## Calculated distance to the site's neighbours and change in volume per atom for point defects in crystals that contain zirconium

What follows is a table of 16 point defects in crystals that contain zirconium, each given with its distance to the site's neighbours and change in volume per atom. None of these figures was measured: they come from calculations with SevenNet-0, carried out in SevenNet 0.13.0.

| crystal | crystal structure | defect | mean distance to neighbours (Å) | change in volume (%) |
|---|---|---|---|---|
| ZrHfN2 | P-6m2 | 12.5% C | 2.291 | 0.908 |
| SrZrO3 | Pnma | 4.17% F | 2.305 | 0.750 |
| ZrN | NiAs type | 25% C | 2.310 | 1.830 |
| ZrHf2TiO8 | C222 | N-doped, cell of 48 atoms | 2.048 | 0.247 |
| ZrTiO4 | Pmc2_1 | S-doped, cell of 24 atoms | 2.472 | -3.050 |
| ZrHfTi2Si4 | Pm | 12.5% In | 2.796 | 3.620 |
| ZrGeO4 | F222 | F-doped, +1.5% biaxial strain in the (110) plane, cell of 30 atoms | 2.323 | 3.372 |
| ZrTi2PdSi4 | Pm | 6.25% Ge | 2.664 | 0.536 |
| ZrHf3O8 | P-4m2 | 8.33% Si | 1.700 | -1.364 |
| Zr2HfN3 | Immm | 16.7% C | 2.292 | 1.262 |
| Zr3HfO8 | Amm2 | Nb-doped, cell of 24 atoms | 1.973 | -0.757 |
| ZrCuSi2 | P4/nmm | Ge-doped, cell of 32 atoms | 2.743 | 0.396 |
| Zr5Al2C3 | R-3m | B-doped, cell of 30 atoms | 2.370 | 0.916 |
| Zr3Ti2Si3 | P6_3/mcm | W-doped, cell of 32 atoms | 2.697 | -0.675 |
| ZrAl3 | Cu3Au type | Nb-doped, cell of 32 atoms | 2.866 | -1.009 |
| ZrCoH3 | Cmcm | 12.5% Ni | 1.658 | 0.112 |

The distance to the site's neighbours does not appear to follow the change in volume per atom in any recognisable way here. The distance to the site's neighbours ranges from 1.658 Å for ZrCoH3 with 12.5% Ni to 2.866 Å for Nb-doped ZrAl3. The 4 crystals that contain silicon have a mean distance to the site's neighbours of 2.725 Å, the others one of 2.217 Å.